### Results for point defects in crystals that contain aluminium: maximum gap near the Fermi level and change in volume per atom

The maximum gap near the Fermi level and change in volume per atom in the following table are calculated values. They were obtained with PBEsol in Quantum ESPRESSO 7.5 for 11 point defects in crystals that contain aluminium.

| crystal | crystal structure | defect | max. gap near the Fermi level (eV) | change in volume (%) |
|---|---|---|---|---|
| AlIn2N3 | P-3m1 | 6.25% Sn | 0.5 | 0.76 |
| AlIn3N4 | P-43m | Zn-doped, cell of 32 atoms | 0.3 | 0.91 |
| Al2InAs3 | P3m1 | Sn-doped, −1% biaxial strain in the (0001) plane, cell of 24 atoms | 0.3 | 1.33 |
| InAlN2 | Pmn2_1 | 12.5% O | 0.5 | 1.34 |
| Al2GaP3 | C222 | Sn-doped, cell of 24 atoms | 1.4 | 1.89 |
| Ga3AlN4 | Pm | In-doped, cell of 32 atoms | 2.1 | 1.97 |
| AlN | rock salt | O-doped, cell of 32 atoms | 4.2 | 2.01 |
| YAlO3 | R32 | 16.7% N | 2.8 | 2.06 |
| Sc4AlInN6 | Cm | 25% Cd | 1.8 | 2.84 |
| AlH3 | Pnnm | 16.7% Ge | 1.1 | 4.33 |
| MgZnAl4O8 | F-43m | Cl-doped, cell of 28 atoms | 3.9 | 6.03 |

On the whole, the maximum gap near the Fermi level rises with the change in volume per atom: where the change in volume per atom is larger, the maximum gap near the Fermi level is mostly larger too. One exception is AlH3 with 16.7% Ge, whose change in volume per atom of 4.33 % is larger than the 1.97 % of In-doped Ga3AlN4, whilst its maximum gap near the Fermi level, 1.1 eV, is smaller than 2.1 eV. Of all crystals in the table, Cl-doped MgZnAl4O8 has the largest change in volume per atom (6.03 %), and AlIn2N3 with 6.25% Sn has the smallest change in volume per atom (0.76 %). Averaged over the 5 crystals that contain indium, the change in volume per atom comes to 1.44 %. The other crystals average 3.05 %.